**Effective hole mass, effective electron mass and mean nearest-neighbour distance of crystals that contain calcium: calculated values**

In the table that follows, 6 crystals that contain calcium are listed together with their effective hole mass, effective electron mass and mean nearest-neighbour distance. These values were not measured but calculated, with r2SCAN in VASP.

| crystal | structure | hole mass (mₑ) | electron mass (mₑ) | mean nearest-neighbour distance (Å) |
|---|---|---|---|---|
| Ca2SiO4 | Pnma | 3.4 | 0.6 | 1.8309 |
| Na2CaSiO4 | I-42m | 4.0 | 0.5 | 1.8882 |
| Ca3HfGeO7 | I4mm | 1.3 | 0.5 | 2.0384 |
| CaMg2Se3 | P-3m1 | 0.4 | 0.4 | 2.7826 |
| Ca4As2Se | P-6m2 | 1.0 | 0.3 | 2.8041 |
| SrCaPCl | P4/mmm | 0.2 | 0.3 | 2.8785 |

Where the mean nearest-neighbour distance was larger, the effective electron mass was mostly smaller. The largest mean nearest-neighbour distance in the table was that of SrCaPCl, 2.8785 Å, and the smallest was that of Ca2SiO4, 1.8309 Å.